Volume per atom and density of crystals of two elements

For 8 crystals of two elements, the volume per atom and density were computed at the PBE level in VASP and are listed here. The mean atomic mass needed no calculation beyond the formula.

```
crystal  structure  volume per atom (Å³)  mean atomic mass (u)  density (g/cm³)
CaH5          Imm2                  9.28                  7.52              1.3
CuH8            C2                  9.88                  7.96              1.3
Al3C2       P6_3/m                 12.35                 20.99              2.8
SnP2          Imma                 20.09                 60.22              5.0
Cd2Se3       Pm-3m                 29.17                 92.35              5.3
AlTe2       P4/mmm                 28.86                 94.06              5.4
Sn3As2        R-3c                 28.60                101.19              5.9
Hf2Mo         R-3m                 20.39                150.98             12.3
```

At the top of the range for volume per atom was Cd2Se3 with 29.17 Å³. At the bottom was CaH5 with 9.28 Å³. In most cases, the crystals with the larger volume per atom also showed the higher mean atomic mass. An exception to this was found in Cd2Se3 compared with Hf2Mo: 29.17 Å³ against 20.39 Å³ for the volume per atom, which is larger for Cd2Se3, but 92.35 u against 150.98 u for the mean atomic mass, which is lower for Cd2Se3. Although their volumes per atom were close, 20.09 Å³ for SnP2 and 20.39 Å³ for Hf2Mo, the mean atomic mass differed clearly: 60.22 u against 150.98 u.